# Crystals that contain selenium: densities of states near the Fermi level

Below are calculated values of densities of states near the Fermi level for 10 crystals that contain selenium. The calculations used r2SCAN+D4 in VASP 6.6.1. All calculations start from structures that had been relaxed with PBE+D3(BJ). The column of mean atomic mass comes from the formula, not from the calculations.

| crystal | structure | DOS within 0.2 eV of the Fermi level (states/eV per atom) | mean atomic mass (u) |
|---|---|---|---|
| BiSe | wurtzite | 0.68 | 143.98 |
| AlAgSeO | Pmm2 | 0.12 | 57.46 |
| Al2TeSe2 | R3m | 0.18 | 67.90 |
| AuSbSeS | R3m | 0.68 | 107.44 |
| Ga2TeSe2 | R3m | 0.27 | 85.00 |
| GaSbTe2Se | R3m | 0.13 | 105.13 |
| GaSbTeSe2 | Pm | 0.29 | 95.41 |
| BiSe | P2_1/c | 0.36 | 143.98 |
| BiSe | rock salt | 0.73 | 143.98 |
| AuBiSeS | R3m | 0.23 | 129.25 |

- Of all entries, BiSe (rock salt) shows the highest density of states near the Fermi level (0.73 states/eV per atom). The lowest density of states near the Fermi level belongs to AlAgSeO (0.12 states/eV per atom).
- Sorting by density of states near the Fermi level roughly sorts by mean atomic mass in the same direction. The match is not exact.
- Ga2TeSe2 and GaSbTe2Se do not fit the tendency. The density of states near the Fermi level is 0.27 states/eV per atom for Ga2TeSe2 and 0.13 states/eV per atom for GaSbTe2Se. The mean atomic mass is 85.00 u for Ga2TeSe2 and 105.13 u for GaSbTe2Se, so the mean atomic mass of Ga2TeSe2 is lower.